Below are 11 point defects in crystals that contain lanthanum. For each one, the table shows the distance to the site's neighbours, substitution energy and maximum gap near the Fermi level that come out of our PBEsol calculations in the unnamed code.

| crystal | crystal structure | defect | mean distance to neighbours (Å) | substitution energy (eV) | max. gap near the Fermi level (eV) |
|---|---|---|---|---|---|
| Ba2LaSbO6 | R-3 | Zn-doped, cell of 40 atoms | 2.1986 | 7.323 | 3.182 |
| LaLuF6 | P2/m | In-doped, cell of 32 atoms | 2.2969 | 6.275 | 5.364 |
| La2TiBiO6 | R3 | Sn-doped, cell of 40 atoms | 2.0434 | 4.577 | 1.552 |
| LiLa2FeO6 | R-3 | Ca-doped, cell of 40 atoms | 2.6033 | 3.650 | 0.597 |
| LaVO4 | P2_1/c | S-doped, cell of 24 atoms | 2.0995 | 3.366 | 2.720 |
| Ba2LaNbO6 | C2/m | S-doped, cell of 40 atoms | 2.4777 | 2.946 | 2.847 |
| Ba2LaTaO6 | R-3 | Zr-doped, cell of 40 atoms | 2.0854 | 1.596 | 3.633 |
| La2MgMnO6 | R-3 | Ca-doped, cell of 40 atoms | 2.1735 | 0.452 | 1.680 |
| LaYCuAuO4 | P-6m2 | Mn-doped, cell of 48 atoms | 1.8205 | 0.213 | 0.355 |
| La2MgGeO6 | R-3 | Si-doped, cell of 40 atoms | 1.8087 | -3.137 | 4.314 |
| LaSbO4 | Pbcn | Ta-doped, cell of 48 atoms | 2.0014 | -5.190 | 3.174 |

The substitution energy runs from -5.190 eV for Ta-doped LaSbO4 up to 7.323 eV for Zn-doped Ba2LaSbO6. When the substitution energy goes up, the distance to the site's neighbours mostly goes up with it. Zn-doped Ba2LaSbO6 breaks this: its substitution energy is 7.323 eV against 3.650 eV for Ca-doped LiLa2FeO6, so it has the higher substitution energy, yet its distance to the site's neighbours of 2.1986 Å is smaller than the 2.6033 Å of Ca-doped LiLa2FeO6.

The defects are neutral, and their energies are for atoms exchanged with the pure elements.